The table below gives the band gap and lattice parameter c of 6 crystals of space group P4/mmm that contain fluorine, which I calculated with r2SCAN+rVV10 in VASP. I did not calculate the mean atomic mass. It follows from the chemical formula.

| crystal | band gap (eV) | c (Å) | mean atomic mass (u) |
|---|---|---|---|
| NbTeF2 | 0.00 | 5.3950 | 65 |
| Ag2ClF | 0.56 | 5.0615 | 68 |
| Cu2ClF | 0.15 | 4.4872 | 45 |
| TaTeF2 | 0.00 | 5.3429 | 87 |
| Li2ClF | 7.21 | 4.5592 | 17 |
| Na2ClF | 6.19 | 5.1502 | 25 |

I see a general tendency for the band gap to decrease as the mean atomic mass increases. The tendency does not hold for Ag2ClF and NbTeF2. Although Ag2ClF has the higher mean atomic mass, 68 u compared with 65 u, its band gap of 0.56 eV is larger than the 0.00 eV of NbTeF2.